The table below gives density of states near the Fermi level, work function and mean nearest-neighbour distance for 11 films that contain silicon. All values were obtained from PBEsol calculations carried out in Quantum ESPRESSO 7.5.

| crystal | crystal structure | film | DOS within 0.2 eV of the Fermi level (states/eV per atom) | work function (eV) | mean nearest-neighbour distance (Å) |
|---|---|---|---|---|---|
| Pt2Si(101) | I4/mmm | 9.8 Å | 0.28 | 5.0 | 2.3916 |
| NiPtSi2(110) | P4mm | 6.9 Å | 0.27 | 5.0 | 2.3498 |
| PdSi(001) | P2_13 | 4.8 Å | 0.29 | 4.8 | 2.4603 |
| WSiC2(11-20) | R3m | 9.3 Å | 0.40 | 4.7 | 1.8944 |
| CoNiSi4(100) | Pmmn | 3.8 Å | 0.44 | 4.7 | 2.2796 |
| NiSi(001) | Pmmn | 18.7 Å | 0.35 | 4.6 | 2.3296 |
| TiWSi2(100) | Pmn2_1 | 6.0 Å | 0.69 | 4.5 | 2.4430 |
| WMo2Si2Ge4(001) | C2/m | 18.7 Å | 0.36 | 4.5 | 2.6011 |
| Hf2TiNbSi4(100) | – | 7 Å, Nb at the surface | 0.66 | 4.0 | 2.4829 |
| LaMnSi2(001) | Cmcm | 6.0 Å | 0.58 | 3.6 | 2.5253 |
| Sr2Ca3Si5(100) | – | 11 Å, Sr at the surface | 0.52 | 3.2 | 2.7252 |

In general, the mean nearest-neighbour distance is smaller where the work function is larger, with some exceptions. Compared with WSiC2(11-20), Pt2Si(101) has a larger work function (5.0 eV versus 4.7 eV) but a mean nearest-neighbour distance that is larger (2.3916 Å versus 1.8944 Å), contrary to the general tendency.